Lattice parameter a, elastic constant C11 and lattice thermal conductivity at 300 K of crystals with the rock-salt structure

Below are the lattice parameter a, elastic constant C11 and lattice thermal conductivity at 300 K of 6 crystals with the rock-salt structure. The calculations used PET-MAD-S 1.6 as implemented in UPET.

```
crystal  a (Å)  C11 (GPa)  lattice thermal conductivity at 300 K (W/(m K))
MgO       4.20     310.50                                            53.36
LiF       4.01     124.57                                            14.23
NaF       4.60     118.87                                            20.99
CaO       4.80     218.05                                            26.29
CaSe      5.94     112.81                                            14.74
CaTe      6.39      89.06                                             8.57
```

Compared pair by pair, the crystal whose elastic constant C11 is higher usually has the higher lattice thermal conductivity at 300 K too. LiF and NaF run counter to this tendency. The elastic constant C11 of LiF (124.57 GPa) exceeds that of NaF (118.87 GPa), whereas the lattice thermal conductivity at 300 K of LiF (14.23 W/(m K)) is lower than that of NaF (20.99 W/(m K)). The elastic constant C11 ranges from 89.06 GPa for CaTe to 310.50 GPa for MgO.